**Crystals that contain aluminium: minimum optical phonon frequency, formation energy and density**

Quantum ESPRESSO was used with LDA for all entries. The table holds minimum optical phonon frequency, formation energy and density. It covers 9 crystals that contain aluminium.

```
crystal       structure  min. optical phonon at Γ (cm⁻¹)  formation energy (eV/atom)  density (g/cm³)
Al2PN             P-4m2                            214.0                      −0.872             2.84
Al2AsP            I-42d                            107.1                      −0.534             3.14
Al2O3              R-3c                            310.3                      −3.432             4.04
Al4Sb3As           P3m1                             40.6                      −0.197             4.24
Al2Cu      antifluorite                            273.0                      −0.220             4.29
InAlN2             P3m1                            145.3                      −0.854             5.61
AlIn2As3          P-3m1                             59.2                      −0.124             6.47
ScAlIn2N4          Cmmm                            110.0                      −0.853             6.78
Al2CuRh         Heusler                            137.4                      −0.640             7.18
```

The top value of the minimum optical phonon frequency belongs to Al2O3: 310.3 cm⁻¹. The bottom value belongs to Al4Sb3As: 40.6 cm⁻¹. A higher formation energy mostly goes with a lower minimum optical phonon frequency. The link is not strict. Al2Cu and ScAlIn2N4 break this trend. Al2Cu has the higher formation energy of the two, −0.220 eV/atom against −0.853 eV/atom. Yet its minimum optical phonon frequency is higher: 273.0 cm⁻¹ against 110.0 cm⁻¹.

LDA usually gives volumes slightly smaller than measured. So its densities come out slightly too high.